Listed here are maximum shift of a host atom and outward shift of the neighbours for 8 point defects in crystals that contain sulfur. The values were obtained from calculations with MACE-MPA-0+D3(BJ) in MACE.

| crystal | crystal structure | defect | max. shift of a host atom (Å) | mean outward shift of neighbours (Å) |
|---|---|---|---|---|
| Mo2SeS3 | P-3m1 | S-on-Se antisite, cell of 36 atoms | 0.032 | −0.03 |
| Mo2Se3S | P-6m2 | Se vacancy (site 1 of 3), cell of 35 atoms | 0.057 | 0.01 |
| HfSeS | P-3m1 | Se vacancy, cell of 23 atoms | 0.131 | 0.13 |
| Al2SeS | R3m | Al-on-S antisite, cell of 28 atoms | 0.430 | 0.37 |
| TiSnSe2S2 | P3m1 | Se vacancy (next to 3 Ti), cell of 23 atoms | 0.228 | 0.21 |
| Zn2SeS | P3m1 | S-on-Se antisite (site 2 of 2), cell of 32 atoms | 0.100 | −0.08 |
| In4Se3S | P3m1 | In-on-S antisite, cell of 32 atoms | 0.109 | −0.05 |
| Cd6SeS5 | P3m1 | Se-on-S antisite (site 5 of 5), cell of 36 atoms | 0.106 | 0.09 |

The maximum shift of a host atom is largest for the Al-on-S antisite in Al2SeS and smallest for the S-on-Se antisite in Mo2SeS3, with values of 0.430 Å and 0.032 Å respectively. Where the maximum shift of a host atom is larger, the outward shift of the neighbours is usually larger too. One exception is given by the S-on-Se antisite in Zn2SeS and the S-on-Se antisite in Mo2SeS3, with values of maximum shift of a host atom of 0.100 Å and 0.032 Å and values of outward shift of the neighbours of −0.08 Å and −0.03 Å. Here the crystal with the larger maximum shift of a host atom, the S-on-Se antisite in Zn2SeS, has the smaller outward shift of the neighbours. Against the tendency as well, an outward shift of the neighbours of −0.05 Å is computed for the In-on-S antisite in In4Se3S, which is smaller than the 0.01 Å of the Se vacancy in Mo2Se3S, although the maximum shift of a host atom of the In-on-S antisite in In4Se3S (0.109 Å) is larger than that of the Se vacancy in Mo2Se3S (0.057 Å).